# Calculated minimum direct gaps of crystals that contain tin

Using GLLB-SC calculations run in GPAW 26.7.0, the minimum direct gaps were determined for 10 crystals that contain tin. The results are shown below. The crystal structures used here had been relaxed beforehand with PBEsol. The column for the mean atomic mass requires no calculation, as its values are determined by the chemical formula alone.

```
crystal             mean atomic mass (u)  minimum direct gap (eV)
Si2SnO6 (C2/c)                     30.10                    6.151
Ti2SnO6 (C222)                     34.49                    6.365
GeSnO4 (P2_1/c)                    42.56                    2.994
BaSrTiSnO6 (Pmmm)                  48.75                    5.151
SnF2 (P4_12_12)                    52.24                    5.683
SnF2 (P2_12_12_1)                  52.24                    5.660
HfSn3O8 (Cmmm)                     55.22                    4.171
HfTiSn2O6 (P4/mmm)                 55.98                    2.348
SrSnO2 (P2_1/m)                    59.58                    3.816
SnPb2TeSe2 (Imm2)                 136.44                    0.290
```

On the whole, the minimum direct gap runs against the mean atomic mass, with crystals of higher mean atomic mass mostly showing a smaller minimum direct gap. A counterexample is provided by SnF2 (P4_12_12), whose mean atomic mass of 52.24 u is higher than the 42.56 u of GeSnO4, while its minimum direct gap of 5.683 eV is larger than that of GeSnO4, which is 2.994 eV.